**Computed density and volume per atom of crystals that contain tungsten**

The density and volume per atom of 8 crystals that contain tungsten were calculated with PET-MAD-S 1.6 in UPET 0.3.1 and are gathered in the table that follows.

```
crystal           density (g/cm³)  volume per atom (Å³)
WMo2TeO12 (Imm2)              5.3                13.684
W3Mo (Fm-3m)                 16.9                15.896
Cr2WTeO12 (P4)                5.2                12.192
RbW2O6 (Fd-3m)                6.7                15.152
AlW3 (Fm-3m)                 15.4                15.581
W3Mo (Immm)                  16.9                15.880
W2SiGeO8 (Cmm2)               8.4                 9.768
W3Mo (R-3m)                  16.9                15.873
```

The largest volume per atom in the set belongs to W3Mo (Fm-3m) (15.896 Å³), and the smallest belongs to W2SiGeO8 (9.768 Å³). Sorting the table by density shows the volume per atom changing in the same direction in most cases, if not in all. Not every pair follows it, however. For W2SiGeO8 the density is 8.4 g/cm³ and for WMo2TeO12 it is 5.3 g/cm³, so W2SiGeO8 has the higher density, but its volume per atom of 9.768 Å³ is smaller than the 13.684 Å³ found for WMo2TeO12. Density equals mean atomic mass over volume per atom. If the mass is given in u and the volume in Å³, a factor of 1.6605 converts the ratio to g/cm³.